The band gaps of crystals of space group P2_1/m from calculations

For 11 crystals of space group P2_1/m, we compute the band gaps with r2SCAN, using VASP, and collect the results in the table below. The calculations use crystal structures that we relax beforehand with PBEsol. We obtain the mean atomic mass from the formula, not from the calculations.

<table>
<tr><th>crystal</th><th>mean atomic mass (u)</th><th>band gap (eV)</th></tr>
<tr><td>K2SiSnCO7</td><td>29</td><td>3.95</td></tr>
<tr><td>InAg2Sn</td><td>112</td><td>0.00</td></tr>
<tr><td>Mo2SbS2</td><td>76</td><td>0.00</td></tr>
<tr><td>Li2SiSnCO7</td><td>24</td><td>3.99</td></tr>
<tr><td>Si2CN4</td><td>18</td><td>2.42</td></tr>
<tr><td>Na2SiSnCO7</td><td>26</td><td>3.90</td></tr>
<tr><td>SbSI</td><td>94</td><td>1.58</td></tr>
<tr><td>Pt2SiGe</td><td>123</td><td>0.00</td></tr>
<tr><td>NiIrGe2</td><td>99</td><td>0.00</td></tr>
<tr><td>TiPdSi2</td><td>53</td><td>0.00</td></tr>
<tr><td>KHS</td><td>24</td><td>3.98</td></tr>
</table>

The band gap does not move steadily in either direction through the series Li2SiSnCO7 3.99 eV, Na2SiSnCO7 3.90 eV, K2SiSnCO7 3.95 eV, in which one element moves down its group. The mean atomic mass and the band gap mostly move in opposite directions: a higher mean atomic mass usually comes with a smaller band gap. Compared with Si2CN4, K2SiSnCO7 goes against the trend. It has a higher mean atomic mass, 29 u instead of 18 u, and still its band gap of 3.95 eV is larger than the 2.42 eV of Si2CN4. SbSI and TiPdSi2 also break the trend. The mean atomic mass of SbSI is higher (94 u versus 53 u), yet SbSI has a larger band gap, 1.58 eV against 0.00 eV. If we split the table, the 3 crystals that contain oxygen reach a mean band gap of 3.95 eV, and the rest reach 1.00 eV.